So far, 14 films with (11-20) faces have been calculated with HSE06 in VASP, and their electron affinity, band gap and ionisation energy are listed in the table. The crystal structures used here had been relaxed beforehand with PBE.

| crystal | crystal structure | film | electron affinity (eV) | band gap (eV) | ionisation energy (eV) |
|---|---|---|---|---|---|
| Na3BrCl2(11-20) | P-6m2 | 6.0 Å | 1.9 | 5.145 | 7.1 |
| Al5AsP4(11-20) | R3m | 7.8 Å | 4.1 | 2.042 | 6.1 |
| MgCdTe2(11-20) | R3m | 7.0 Å | 3.4 | 2.624 | 6.0 |
| CdHgTeSe(11-20) | R3m | 4.6 Å | 3.6 | 2.311 | 5.9 |
| AlInAsP(11-20) | R3m | 8.2 Å | 3.7 | 1.995 | 5.7 |
| GaCuO2(11-20) | P6_3/mmc | 7.6 Å | 3.7 | 2.017 | 5.7 |
| GaInSbAs(11-20) | P3m1 | 4.4 Å | 3.4 | 2.199 | 5.6 |
| AlGaPN(11-20) | P3m1 | 8.9 Å | 4.2 | 1.422 | 5.6 |
| InCuTe2(11-20) | P3m1 | 4.4 Å | 3.6 | 1.909 | 5.5 |
| NaBiTeSe(11-20) | R3m | 4.4 Å | 2.9 | 2.425 | 5.4 |
| TiHgN2(11-20) | P3m1 | 6.9 Å | 2.8 | 2.396 | 5.2 |
| Ca2TeSe(11-20) | R-3m | 8.7 Å | 2.3 | 2.665 | 5.0 |
| Sn3Te2Se(11-20) | P-3m1 | 8.9 Å | 3.8 | 1.007 | 4.8 |
| LaCuSO(11-20) | P-6m2 | 4.0 Å | 1.5 | 3.236 | 4.7 |

Ranked by band gap, Na3BrCl2(11-20) stands at the top with 5.145 eV and Sn3Te2Se(11-20) at the bottom with 1.007 eV. With some exceptions, the crystals whose electron affinity is larger show a smaller band gap. Against this trend, Al5AsP4(11-20) has a larger electron affinity than InCuTe2(11-20) (4.1 eV and 3.6 eV), but its band gap of 2.042 eV is larger than the 1.909 eV of InCuTe2(11-20).